For 6 crystals that contain scandium, the table gives the effective electron mass and band gap obtained from PW91 calculations in SIESTA. Relaxation of the crystal structures had been done beforehand with r2SCAN. The mean atomic mass is not a calculated result but follows from the formula.

| crystal | electron mass (mₑ) | mean atomic mass (u) | band gap (eV) |
|---|---|---|---|
| KScZr2O6 (Amm2) | 1.5 | 36.25 | 3.3 |
| YScInN3 (I4mm) | 0.3 | 48.45 | 0.6 |
| KScSn2O6 (Amm2) | 0.2 | 41.75 | 1.1 |
| ScGaInN3 (I4mm) | 0.1 | 45.25 | 0.9 |
| Sc5In2N7 (C2/m) | 0.4 | 39.46 | 0.9 |
| YSc2Ga2N5 (Imm2) | 0.3 | 38.83 | 0.8 |

The largest effective electron mass in the table belongs to KScZr2O6 (1.5 mₑ), the smallest to ScGaInN3 (0.1 mₑ). In general, a larger effective electron mass goes with a lower mean atomic mass in this table. An exception is YScInN3 against KScSn2O6: YScInN3 has the larger effective electron mass of the two (0.3 mₑ against 0.2 mₑ), yet its mean atomic mass of 48.45 u is higher than that of KScSn2O6 (41.75 u).

The band gaps here come from PW91, which usually gives values smaller than measured. Calculations of this kind do not show whether all of these crystals can be made, and some exist only on paper.